**Crystals of space group P6_3/mmc that contain lead: net spin moment per atom and lattice parameter a**

Using VASP and PBE, I worked out the net spin moment per atom and lattice parameter a of 7 crystals of space group P6_3/mmc that contain lead. The results are gathered in the table.

| crystal | net moment per atom (μB) | a (Å) |
|---|---|---|
| GdZnPb | 2.396 | 4.88 |
| Nb2Co3Pb | 0.000 | 5.11 |
| Fe6Sn3PbC | 0.994 | 5.42 |
| GdInPb | 2.379 | 5.32 |
| GdMnPb | 3.538 | 4.89 |
| GdAgPb | 2.437 | 4.93 |
| LaCrPb | 1.374 | 4.95 |

The net spin moment per atom and the lattice parameter a largely move against each other: the larger the one, the smaller the other, as a rule. The tendency does not hold for Fe6Sn3PbC compared with Nb2Co3Pb. Although the net spin moment per atom of Fe6Sn3PbC is larger (0.994 μB against 0.000 μB), its lattice parameter a, 5.42 Å, is larger than the 5.11 Å of Nb2Co3Pb. Of all the crystals in the table, GdMnPb has the largest net spin moment per atom, 3.538 μB. The smallest net spin moment per atom, 0.000 μB, belongs to Nb2Co3Pb.